We used UPET 0.3.1 with PET-OMat-S to calculate the outward shift of the neighbours and maximum shift of a host atom of 13 cadmium vacancies in crystals that contain sulfur, and the table summarizes what came out.

| crystal | crystal structure | defect | mean outward shift of neighbours (Å) | max. shift of a host atom (Å) |
|---|---|---|---|---|
| Cd2SeS | Cm | Cd vacancy (site 2 of 6), cell of 23 atoms | −0.03 | 0.09 |
| Cd4SeS3 | Pmm2 | Cd vacancy (next to 4 S), cell of 31 atoms | −0.05 | 0.10 |
| Zn2CdHgS4 | R3m | Cd vacancy, cell of 31 atoms | −0.11 | 0.14 |
| Cd2HgS3 | P3m1 | Cd vacancy (site 2 of 2), cell of 23 atoms | −0.03 | 0.14 |
| ZnCd2S3 | Imm2 | Cd vacancy, cell of 29 atoms | −0.07 | 0.15 |
| MgCd3SeS3 | R3m | Cd vacancy (next to 1 S and 3 Se), cell of 31 atoms | −0.11 | 0.16 |
| Zn3Cd3SeS5 | P3m1 | Cd vacancy (site 2 of 3), cell of 35 atoms | −0.16 | 0.16 |
| Zn2Cd3Se2S3 | R3m | Cd vacancy (site 1 of 3), cell of 29 atoms | −0.11 | 0.17 |
| Cd4Te2SeS | R3m | Cd vacancy (next to 1 S and 3 Se), cell of 31 atoms | −0.11 | 0.18 |
| ZnCd3S4 | P-42m | Cd vacancy (site 2 of 2), −0.5% biaxial strain in the (001) plane, cell of 31 atoms | −0.13 | 0.18 |
| ZnCd3Se3S | R3m | Cd vacancy, cell of 31 atoms | −0.16 | 0.23 |
| Zn3Cd3Se2S4 | P3m1 | Cd vacancy (site 3 of 3), cell of 35 atoms | −0.18 | 0.24 |
| CdHgSeS | P3m1 | Cd vacancy, cell of 35 atoms | −0.22 | 0.25 |

There is a general tendency for the maximum shift of a host atom to be smaller where the outward shift of the neighbours is larger. The Cd vacancy in Cd4Te2SeS and the Cd vacancy in Zn3Cd3SeS5 go against this tendency: with an outward shift of the neighbours of −0.11 Å, the Cd vacancy in Cd4Te2SeS exceeds the Cd vacancy in Zn3Cd3SeS5 (−0.16 Å) in this respect, yet its maximum shift of a host atom, 0.18 Å, is larger than that of the Cd vacancy in Zn3Cd3SeS5, 0.16 Å.